## Band gap and effective electron mass of crystals of space group Immm that contain oxygen

I calculated the band gap and effective electron mass of 7 crystals of space group Immm that contain oxygen with PBEsol. The program used was CP2K. The results are collected in the table. Before these calculations, all structures were relaxed with r2SCAN. The mean atomic mass follows from the formula alone. No calculation was needed for it.

| crystal | mean atomic mass (u) | band gap (eV) | electron mass (mₑ) |
|---|---|---|---|
| ZrGe2O6 | 36.9 | 0.7 | 0.2 |
| Si2GeSnO8 | 31.3 | 2.5 | 0.3 |
| HfSi2GeO8 | 36.3 | 2.5 | 0.4 |
| Hf2SiSnO8 | 52.6 | 2.6 | 0.4 |
| ZrSi2O6 | 27.0 | 2.0 | 0.5 |
| Na2NiO2 | 27.3 | 0.5 | 1.1 |
| LuTaO4 | 70.0 | 3.1 | 1.5 |

LuTaO4 has a band gap of 3.1 eV. This is the largest band gap in the table. Na2NiO2 has the smallest band gap, at 0.5 eV. Crystals with a larger band gap tend to have a higher mean atomic mass as well. This is a general trend and not a strict rule. Comparing Si2GeSnO8 and ZrGe2O6 shows an exception. The band gap is larger for Si2GeSnO8 (2.5 eV) than for ZrGe2O6 (0.7 eV). The mean atomic mass, however, is lower for Si2GeSnO8 (31.3 u) than for ZrGe2O6 (36.9 u). I split the table into two groups. The 4 crystals that contain silicon have a mean band gap of 2.4 eV. For the rest, the mean is 1.4 eV. The band gaps here come from PBEsol. Such band gaps are usually smaller than the measured ones.